The table below lists electron affinity, ionisation energy and minimum direct gap for 10 films with (10-10) faces. All values were calculated at the PBEsol level with GPAW 26.7.0. Geometry relaxation had been carried out with r2SCAN and was not repeated here.

```
crystal           crystal structure              film  electron affinity (eV)  ionisation energy (eV)  minimum direct gap (eV)
CsCdBr3(10-10)             P6_3/mmc            19.8 Å                   2.876                    5.81                      2.9
SiC(10-10)                 wurtzite  16.0 Å, H-capped                   2.292                    4.77                      2.8
MgCd5SeS5(10-10)               P31m             6.2 Å                   4.031                    6.19                      2.2
ZnSe(10-10)                wurtzite            10.4 Å                   4.010                    5.71                      1.7
Cd3TeSe2(10-10)              P6_3mc             3.8 Å                   3.673                    5.36                      1.7
ZnHgS2(10-10)                P6_3mc             3.4 Å                   4.084                    5.50                      1.4
ZnO(10-10)                 wurtzite             5.7 Å                   4.609                    5.91                      1.3
HgSe(10-10)                  P3_121             6.2 Å                   4.499                    5.57                      1.1
KAlMo2O8(10-10)               P-3m1             4.9 Å                   5.867                    6.27                      0.7
KBiS2(10-10)                   R-3m             7.2 Å                   4.240                    4.40                      0.2
```

The largest electron affinity in the table belongs to KAlMo2O8(10-10) (5.867 eV), the smallest to SiC(10-10) (2.292 eV). The electron affinity and the minimum direct gap broadly move in opposite directions: a larger electron affinity usually comes with a smaller minimum direct gap. The tendency does not hold for ZnO(10-10) compared with KBiS2(10-10). With a larger electron affinity (4.609 eV, against 4.240 eV for KBiS2(10-10)), ZnO(10-10) has a larger minimum direct gap, 1.3 eV against 0.2 eV.